Point defects in crystals that contain tin: maximum atomic spin moment and defect formation energy

The following table gathers calculated maximum atomic spin moment and defect formation energy for 6 point defects in crystals that contain tin. The calculations were performed in VASP at the PBEsol level.

```
crystal    crystal structure                                                                 defect  max. spin moment of an atom (μB)  defect formation energy (eV)
MgCdSn2O6                 R3                                           Cd vacancy, cell of 39 atoms                               0.2                         5.707
CoSn2                 I4/mcm                                           Co vacancy, cell of 23 atoms                               0.1                         0.229
Sn2SO3                  R-3m                             Sn vacancy (6-fold site), cell of 23 atoms                               0.6                         9.834
Ni20Sn3B6              Fm-3m                            Ni vacancy (14-fold site), cell of 28 atoms                               0.0                         1.227
SrSnO3                  Imma                                    Sr-on-Sn antisite, cell of 30 atoms                               0.2                         3.405
SnSiO4                  Cmmm  Si vacancy, +0.8% biaxial strain in the (001) plane, cell of 23 atoms                               0.5                        13.523
```

The defect formation energy ranges from 0.229 eV for the Co vacancy in CoSn2 to 13.523 eV for the Si vacancy in SnSiO4. In most cases, the crystal with the higher defect formation energy of a given pair is also the one with the larger maximum atomic spin moment. The tendency does not hold for the Ni vacancy in Ni20Sn3B6 and the Co vacancy in CoSn2. Although the defect formation energy of the Ni vacancy in Ni20Sn3B6 is higher (1.227 eV as against 0.229 eV), its maximum atomic spin moment of 0.0 μB is smaller than the 0.1 μB of the Co vacancy in CoSn2. The defects are neutral, and their energies refer to atoms exchanged with the pure elements.